Calculations with vdW-DF-cx, run in SIESTA 5.4.2, supplied the minimum direct gap and formation energy of the 8 crystals that contain calcium collected in the table below.

| crystal | minimum direct gap (eV) | formation energy (eV/atom) |
|---|---|---|
| CaHfF6 (Fm-3m) | 7.50 | -3.9717 |
| CaZrF6 (Fm-3m) | 6.82 | -3.9336 |
| CaTiCl2O2 (Pmm2) | 1.43 | -2.7395 |
| Ca3SbN (Pm-3m) | 0.39 | -1.3763 |
| CaHfN2 (P4/nmm) | 1.67 | -1.8201 |
| Ca3SbAs (Pmm2) | 0.82 | -0.9571 |
| Ca3BiN (Pm-3m) | 0.36 | -1.3053 |
| CaTiF6 (Fm-3m) | 4.83 | -3.7661 |

- There is a general trend linking the two properties. Crystals whose formation energy is higher mostly have a minimum direct gap that is smaller.
- Not every crystal follows suit. Although CaHfN2 exceeds CaTiCl2O2 in formation energy, with -1.8201 eV/atom against -2.7395 eV/atom, its minimum direct gap of 1.67 eV is larger than that of CaTiCl2O2, which is 1.43 eV.
- A mean minimum direct gap of 6.38 eV for the 3 crystals that contain fluorine stands against 0.93 eV for all the others.
- Going down the group for one element while the rest stays fixed pushes the minimum direct gap upwards without interruption: CaTiF6 4.83 eV, CaZrF6 6.82 eV, CaHfF6 7.50 eV.